Calculated formation energy and elastic constant C33 of crystals that contain zinc

Using the unnamed code with r2SCAN, I obtained formation energy and elastic constant C33 for 8 crystals that contain zinc. These are listed in the table.

| crystal | structure | formation energy (eV/atom) | C33 (GPa) |
|---|---|---|---|
| MgZnO2 | P3m1 | -2.2473 | 180.4 |
| ZnO | wurtzite | -1.6330 | 221.2 |
| ZnSnPF | P4/mmm | -0.6975 | 207.4 |
| ZnHgSe2 | P6_3mc | -0.5174 | 102.9 |
| Zn5HgTe5S | P3m1 | -0.5085 | 102.8 |
| ZnAl2SiAs4 | I-42m | -0.4521 | 118.2 |
| ZnCu2GeSe4 | I-42m | -0.4329 | 92.8 |
| BaHfZn2 | P4/mmm | -0.0750 | 100.8 |

Of all the crystals, BaHfZn2 has the highest formation energy, at -0.0750 eV/atom, and MgZnO2 has the lowest, at -2.2473 eV/atom. On the whole, a higher formation energy goes with a lower elastic constant C33 in this table. An exception is ZnO: its formation energy (-1.6330 eV/atom) is higher than that of MgZnO2 (-2.2473 eV/atom), yet its elastic constant C33 (221.2 GPa) is higher than that of MgZnO2 (180.4 GPa). Calculations of this kind say nothing about whether each of these crystals can be made, and some exist only on paper.